Computed elastic constant C44 and elastic constant C12, elemental crystals

MACE was used with MACE-MPA-0 to calculate the elastic constant C44 and elastic constant C12 of the 12 elemental crystals tabulated below.

| crystal | structure | C44 (GPa) | C12 (GPa) |
|---|---|---|---|
| Fe | bcc | 129.8 | 160.6 |
| Co | hcp | 78.4 | 152.9 |
| Ti | fcc | 68.6 | 128.2 |
| Au | bcc | 52.0 | 142.8 |
| Hf | fcc | 44.3 | 98.6 |
| Si | P6_3/mmc | 43.5 | 58.1 |
| Al | fcc | 29.4 | 65.0 |
| Sc | hcp | 28.6 | 13.4 |
| La | fcc | 23.1 | 16.4 |
| S | Pm-3m | 20.0 | 108.0 |
| Sn | diamond | 12.1 | 30.2 |
| In | fcc | 5.6 | 28.1 |

There is a broad tendency for a higher elastic constant C12 to go with a higher elastic constant C44. One counter-example is S, whose elastic constant C12 of 108.0 GPa is higher than the 58.1 GPa of Si. Even so, its elastic constant C44 is lower, at 20.0 GPa compared with 43.5 GPa. Across the set, elastic constant C44 ranges from 5.6 GPa for In to 129.8 GPa for Fe.